Table of lattice parameters a for crystals of space group P6_222

Listed here are lattice parameters a for 7 crystals of space group P6_222. They were obtained from calculations with SIESTA 5.4.2 at the vdW-DF-cx level. Unlike the other columns, the mean atomic mass is obtained from the formula and not computed.

| crystal | mean atomic mass (u) | a (Å) |
|---|---|---|
| SnO2 | 50.24 | 5.903 |
| SiO2 | 20.03 | 5.082 |
| TaGe2 | 108.74 | 4.981 |
| CrSi2 | 36.06 | 4.398 |
| GeO2 | 34.88 | 5.319 |
| VSi2 | 35.70 | 4.555 |
| TiO2 | 26.62 | 5.659 |

The lattice parameter a ranges from 4.398 Å for CrSi2 to 5.903 Å for SnO2. Sorting the crystals by mean atomic mass gives no systematic ordering of the lattice parameter a. The 4 crystals that contain oxygen have a mean lattice parameter a of 5.491 Å. For the others the mean is 4.645 Å.